**Crystals of space group P3m1 that contain phosphorus: transverse speed of sound, Young's modulus and Poisson's ratio**

The transverse speed of sound, Young's modulus and Poisson's ratio shown here for 9 crystals of space group P3m1 that contain phosphorus come from PET-MAD-S 1.6 calculations run in UPET.

| crystal | transverse speed of sound (km/s) | Young's modulus (GPa) | Poisson's ratio |
|---|---|---|---|
| In4SbAs2P | 2.15 | 64.95 | 0.301 |
| GaIn5SbP5 | 2.42 | 74.26 | 0.299 |
| GaIn5P6 | 2.66 | 84.43 | 0.289 |
| Al4SbAs2P | 3.21 | 93.15 | 0.264 |
| Ga3SbAsP | 2.75 | 95.62 | 0.243 |
| Ga4SbAs2P | 2.78 | 97.97 | 0.239 |
| Al3As2P | 3.58 | 104.88 | 0.254 |
| Al3AsP2 | 3.98 | 112.16 | 0.251 |
| GaB2P3 | 5.21 | 232.19 | 0.194 |

Young's modulus and transverse speed of sound tend to rise together here: a higher transverse speed of sound mostly comes with a higher Young's modulus. One exception is Al4SbAs2P: its transverse speed of sound is higher than that of Ga3SbAsP (3.21 km/s against 2.75 km/s), yet its Young's modulus is lower (93.15 GPa against 95.62 GPa). These results do not establish that all of the crystals can be made, and some exist only on paper.